The data set covers 8 films with (100) faces. Their electron affinity, surface energy, mean nearest-neighbour distance and band gap are computed values, from PBE calculations run in GPAW.

| crystal | crystal structure | film | electron affinity (eV) | surface energy (J/m²) | mean nearest-neighbour distance (Å) | band gap (eV) |
|---|---|---|---|---|---|---|
| AlGa2As3(100) | Imm2 | 6.1 Å | 4.78 | 0.7 | 2.48 | 0.36 |
| Cs2PdI6(100) | I4/mmm | 13.8 Å | 5.39 | 0.1 | 3.00 | 0.51 |
| Na3AsSe4(100) | P-42_1c | 14.8 Å | 4.74 | 0.2 | 2.60 | 0.79 |
| AlIn2SbAs2(100) | Imm2 | 8.7 Å | 3.95 | 0.4 | 2.60 | 0.91 |
| SiGeN2O(100) | P2_1 | 4.8 Å | 4.31 | 1.5 | 1.67 | 2.57 |
| HfO2(100) | P4_2/nmc | 9.0 Å | 1.94 | 1.4 | 2.07 | 3.09 |
| SrI2(100) | Pnma | 6.3 Å | 2.42 | 0.1 | 3.33 | 4.00 |
| BaClF(100) | P4/nmm | 11.1 Å | 1.21 | 0.4 | 2.80 | 4.90 |

The values of band gap span from 0.36 eV (AlGa2As3(100)) up to 4.90 eV (BaClF(100)). There is a broad tendency for a larger electron affinity to go with a smaller band gap. The trend does not hold for Cs2PdI6(100) and AlGa2As3(100). Although Cs2PdI6(100) has the larger electron affinity of the two (5.39 eV versus 4.78 eV), its band gap of 0.51 eV is larger than that of AlGa2As3(100) (0.36 eV). Taking only the 3 crystals that contain arsenic, the mean band gap comes to 0.69 eV. The other crystals give a mean of 3.01 eV.